The 8 crystals of two elements in the table are listed with their mean nearest-neighbour distance and density. These were obtained from calculations with LAK in VASP.

```
crystal     structure  mean nearest-neighbour distance (Å)  density (g/cm³)
CsK         CsCl type                                 4.96              1.5
SrCl2        fluorite                                 3.04              3.1
Mg2Sn    antifluorite                                 2.96              3.5
CaSe        rock salt                                 2.99              3.7
Al5W           P6_322                                 2.74              5.8
MgPd        CsCl type                                 2.78              6.6
YIr         CsCl type                                 3.00             11.3
Re3W           P4/mmm                                 2.71             20.1
```

The density tends to fall as the mean nearest-neighbour distance rises. Compare YIr with Mg2Sn: the mean nearest-neighbour distance is 3.00 Å and 2.96 Å, so YIr has the larger mean nearest-neighbour distance. The density of YIr (11.3 g/cm³) is nevertheless higher than that of Mg2Sn (3.5 g/cm³).